# Volume per atom, density and band gap: results for crystals of space group Ama2

This table covers 6 crystals of space group Ama2. Listed are volume per atom, density and band gap, calculated at the LDA level with CP2K 2026.2. Unlike the other columns, mean atomic mass follows from the formula alone.

```
crystal    volume per atom (Å³)  density (g/cm³)  band gap (eV)  mean atomic mass (u)
SiC                      10.785             3.09            0.0                    20
Mg2SiSnN4                11.978             4.36            1.1                    31
YAlIn2N4                 14.306             5.83            0.8                    50
Ga2SnO4                  14.392             5.31            2.9                    46
SiGe                     20.611             4.06            0.4                    50
SiSn                     25.825             4.72            0.0                    73
```

Mean atomic mass generally follows volume per atom: crystals whose volume per atom is larger mostly have a higher mean atomic mass. Ga2SnO4 and YAlIn2N4 run against this tendency. Ga2SnO4 has the larger volume per atom, 14.392 Å³ against 14.306 Å³, yet its mean atomic mass is lower: 46 u against 50 u. SiSn has the largest volume per atom, 25.825 Å³, and SiC the smallest, 10.785 Å³.